### Data brief: bulk modulus, density and band gap of crystals of four elements

Calculated values of bulk modulus, density and band gap are given for 6 crystals of four elements. The calculations used WC in SIESTA.

\begin{tabular}{lrrrr}
\hline
crystal & structure & bulk modulus (GPa) & density (g/cm³) & band gap (eV) \\
\hline
CoNiAu2Sn4 & C2/m & 120 & 10.57 & 0.000 \\
GaIn2SbAs2 & Imm2 & 54 & 5.48 & 0.000 \\
NaLiCu2Se2 & P4mm & 42 & 4.96 & 0.375 \\
Mg2HgTe2Se & P3m1 & 41 & 5.06 & 0.811 \\
Na2YTe2F & Cmmm & 38 & 4.06 & 0.812 \\
CsKHfF6 & P3m1 & 28 & 4.97 & 7.447 \\
\hline
\end{tabular}

The bulk modulus and the band gap broadly run in opposite directions: crystals with a higher bulk modulus generally have a smaller band gap.

Band gaps calculated with WC are usually smaller than measured ones.